This table covers effective electron mass, band gap and effective hole mass for 13 crystals of three elements. The numbers come from calculations. They were run in VASP 6.6.1 with PBEsol. The crystal structures were relaxed beforehand with r2SCAN.

```
crystal    structure  electron mass (mₑ)  band gap (eV)  hole mass (mₑ)
Al3Ga4As7         Cm               0.065            1.0           0.144
B4PN3             Cm               0.351            0.7           0.317
ZrSnO3          P4mm               0.347            1.3           0.518
NaAuTe4         P2/c               0.343            0.4           0.538
Si5SnC6           Pm               0.293            0.8           0.555
LuInO3          R-3c               0.257            1.3           0.701
ZrSiC2        P6_3mc               0.474            0.8           0.742
ScInO3          R-3c               0.335            1.9           0.747
Sr3Hf2O7      I4/mmm               0.495            3.6           1.361
CaZrO3          P4mm               0.645            3.4           1.611
HfGeO4          Cmmm               0.346            1.6           1.643
Ti2Si3C5        P3m1               0.702            1.2           1.708
AgTcO4        I4_1/a               1.050            1.5           2.053
```

AgTcO4 has the largest effective electron mass in the table, at 1.050 mₑ. Al3Ga4As7 has the smallest, at 0.065 mₑ. Compare the effective hole mass with the effective electron mass. Crystals with a larger effective hole mass mostly have a larger effective electron mass too. This is a tendency, not a rule.

LuInO3 and B4PN3 break this trend. LuInO3 has the larger effective hole mass of the two, 0.701 mₑ against 0.317 mₑ. Yet its effective electron mass is smaller: 0.257 mₑ against 0.351 mₑ. ScInO3 and ZrSnO3 likewise go against the tendency. The effective hole mass of ScInO3 is 0.747 mₑ, and that of ZrSnO3 is 0.518 mₑ. The larger effective hole mass belongs to ScInO3. Even so, ScInO3 has the smaller effective electron mass. Its value is 0.335 mₑ, compared with 0.347 mₑ for ZrSnO3.